## Comparing maximum atomic spin moment and maximum gap near the Fermi level among point defects in crystals that contain scandium

The following table gives calculated values for the maximum atomic spin moment and maximum gap near the Fermi level of 7 point defects in crystals that contain scandium. The calculations were carried out in the unnamed plane-wave code with r2SCAN+rVV10. The geometry of each crystal was fixed in advance by a relaxation with PBE.

```
crystal      crystal structure                                      defect  max. spin moment of an atom (μB)  max. gap near the Fermi level (eV)
YSc2Al2InN6                 P1                                     5.56% C                               0.4                                1.70
Sc4AlInN6                 C2/m                  Cd-doped, cell of 24 atoms                               0.2                                1.34
Sc2GaN3                   P3m1  Sc vacancy (site 3 of 4), cell of 35 atoms                               0.6                                0.68
Sc2Br3F3                     –           Te-doped, sheet, cell of 32 atoms                               0.5                                1.38
ScBiO3                     R3c                  Mn-doped, cell of 30 atoms                               3.3                                1.47
YSc2In3N6                   Cm  In vacancy (site 2 of 3), cell of 23 atoms                               0.4                                1.53
ScTaO4                    C2/c                Ta vacancy, cell of 23 atoms                               1.0                                2.47
```

If we compare maximum gap near the Fermi level and maximum atomic spin moment, no consistent pattern emerges in this set. The maximum gap near the Fermi level ranges from 0.68 eV for the Sc vacancy in Sc2GaN3 to 2.47 eV for the Ta vacancy in ScTaO4.